All values in the following table come from MACE-MPA-0+D3(BJ) calculations in MACE and give the outward shift of the neighbours and defect formation energy of 9 point defects in crystals that contain barium.

| crystal | crystal structure | defect | mean outward shift of neighbours (Å) | defect formation energy (eV) |
|---|---|---|---|---|
| BaTiO3 | cubic perovskite | O vacancy, cell of 39 atoms | 0.140 | 4.9 |
| BaS2 | C2/c | Ba vacancy, cell of 23 atoms | 0.085 | 1.4 |
| Ba2TaGaO6 | P4/mmm | O vacancy (next to 1 Ga and 1 Ta), cell of 29 atoms | 0.074 | 5.7 |
| BaSb2O6 | P-31m | O vacancy, cell of 26 atoms | 0.000 | 4.3 |
| Ba2ZrSnO6 | Fm-3m | O vacancy, cell of 39 atoms | -0.015 | 4.9 |
| BaSrZrGeO6 | F-43m | Sr-on-Ba antisite, cell of 40 atoms | -0.036 | -0.4 |
| Ba2ZrHfO6 | P4/mmm | Zr-on-Ba antisite, cell of 30 atoms | -0.069 | 2.9 |
| KBa3Ru2O9 | P6_3/mmc | O vacancy (6-fold site), cell of 29 atoms | -0.072 | 2.9 |
| Ba3Si6N4O9 | P3 | O vacancy (site 1 of 3), cell of 43 atoms | -0.207 | 6.2 |

In this table the outward shift of the neighbours and the defect formation energy show no clear relation to each other.